For 21 point defects in crystals that contain oxygen, defect formation energy and maximum atomic spin moment were calculated with PBEsol using the unnamed code. The results are listed below.

| crystal | crystal structure | defect | defect formation energy (eV) | max. spin moment of an atom (μB) |
|---|---|---|---|---|
| CsNbWO6 | Imma | W vacancy, cell of 35 atoms | 18.952 | 0.6 |
| Ti2CoNiO6 | R3 | Co-on-Ti antisite (site 1 of 2), cell of 40 atoms | 6.129 | 2.5 |
| ScInCu2O4 | P-3m1 | Cu-on-In antisite, −1% biaxial strain in the (0001) plane, cell of 32 atoms | 2.803 | 0.8 |
| Sr2NbRuO6 | I4/m | O vacancy (4-fold site), cell of 29 atoms | 4.756 | 0.8 |
| NaLiNb2O6 | R3 | Li vacancy, cell of 39 atoms | 4.976 | 0.1 |
| Zr3GeO8 | Cmmm | Zr vacancy (site 1 of 2), cell of 23 atoms | 15.995 | 0.8 |
| Sr3Fe2CuO6 | P4/mmm | O vacancy (next to 2 Fe), cell of 47 atoms | 4.472 | 2.6 |
| Ba3ZrHf2O9 | P4/mmm | Hf vacancy, cell of 29 atoms | 16.986 | 0.5 |
| TiAl3O6 | R3 | Al vacancy (site 1 of 3), cell of 39 atoms | 0.725 | 0.2 |
| MnCr2O4 | spinel | Mn vacancy (site 2 of 2), cell of 27 atoms | 1.830 | 3.8 |
| Y2Mn2O7 | Fd-3m | Y vacancy, cell of 43 atoms | 11.198 | 2.4 |
| Sr2GaSbO6 | I4/m | Sb vacancy, cell of 39 atoms | 12.034 | 0.5 |
| NbVO4 | Imm2 | V vacancy, cell of 23 atoms | 2.702 | 0.8 |
| Na7Al3O8 | P-1 | Al vacancy (site 3 of 3), cell of 35 atoms | 11.818 | 0.8 |
| Ba3SrMo4O16 | P1 | Mo vacancy (site 3 of 4), cell of 23 atoms | 11.937 | 0.9 |
| HfTiO4 | Pmc2_1 | Hf vacancy, cell of 23 atoms | 14.849 | 0.6 |
| ZnWO4 | P2/c | O vacancy (2-fold site), cell of 23 atoms | 5.844 | 0.4 |
| CaMo2PbO8 | I-4 | Cu interstitial, cell of 25 atoms | 3.132 | 0.1 |
| HfCdO3 | R3c | Hf vacancy, cell of 69 atoms | 16.825 | 0.4 |
| NaNiO2 | C2/m | O vacancy, cell of 35 atoms | 2.319 | 0.9 |
| Sc3Zn2InO8 | Cm | Zn vacancy (site 1 of 2), cell of 27 atoms | 5.852 | 0.5 |

The W vacancy in CsNbWO6 has the highest defect formation energy, 18.952 eV, and the Al vacancy in TiAl3O6 the lowest, 0.725 eV. No clear link between defect formation energy and maximum atomic spin moment appears in these data. Averaged over the 3 crystals that contain hafnium, defect formation energy is 16.220 eV. Over the other crystals it is 7.082 eV. Defect energies are given for neutral defects, with atoms exchanged with the pure elements.